The minimum direct gaps of 8 crystals that contain phosphorus were calculated with r2SCANh in VASP 6.6.1, and the results are collected in the following table. Before these calculations, the structures were relaxed with HSE06, a different method. The mean atomic mass in the table is not a result of the calculations but follows directly from the formula.

```
crystal      structure  mean atomic mass (u)  minimum direct gap (eV)
MgSnBiP     I2_12_12_1                 95.74                     0.67
MgSnSbP     I2_12_12_1                 73.94                     1.25
Ga3CuP2Te2       P-4m2                 73.73                     1.13
MgSnAsP     I2_12_12_1                 62.23                     1.85
GaInP2            P3m1                 61.62                     1.41
Ga3CuP2Se2       P-4m2                 61.58                     1.45
Ga3CuP2S2        P-4m2                 49.85                     1.71
MgBe2P2          P-3m1                 20.86                     3.67
```

- Of all the crystals in the table, MgBe2P2 has the largest minimum direct gap, 3.67 eV, and MgSnBiP the smallest, 0.67 eV.
- There is a general tendency for the minimum direct gap to be smaller in crystals whose mean atomic mass is higher, even if not every pair follows it.
- A case that runs against it is MgSnAsP, whose mean atomic mass of 62.23 u exceeds the 61.58 u of Ga3CuP2Se2, while its minimum direct gap of 1.85 eV is larger than the value for Ga3CuP2Se2, 1.45 eV.